Computed Fermi velocity, volume per atom and density for a set of crystals with the Heusler structure

What follows is a table of Fermi velocity, volume per atom and density for 8 crystals with the Heusler structure, computed with SIESTA at the AM05 level.

```
crystal  mean Fermi velocity (×10⁵ m/s)  volume per atom (Å³)  density (g/cm³)
Al2CuRh                             8.5                 13.17             6.95
Ti2CuMo                             3.7                 14.51             7.30
ZrInCu2                             7.0                 15.95             8.67
CuAg2Sn                            11.8                 17.11             9.65
AlRu2Mo                             2.3                 13.92             9.70
HfInCu2                             7.4                 15.69            11.12
YInAu2                              8.4                 20.33            12.20
YTlAu2                              8.9                 20.95            13.61
```

The volumes per atom and densities in the table broadly rise together, so that a crystal with a larger volume per atom usually also has a higher density. One departure from this trend is ZrInCu2: its volume per atom of 15.95 Å³ is larger than that of AlRu2Mo (13.92 Å³), yet its density, 8.67 g/cm³, is lower than the 9.70 g/cm³ of AlRu2Mo. The same kind of departure appears when CuAg2Sn is compared with HfInCu2. The volume per atom of CuAg2Sn is larger, at 17.11 Å³ versus 15.69 Å³, while its density is lower, at 9.65 g/cm³ versus 11.12 g/cm³. A crystal's density is its mean atomic mass over its volume per atom. Expressed in u and Å³, this ratio becomes a density in g/cm³ once it is multiplied by 1.6605.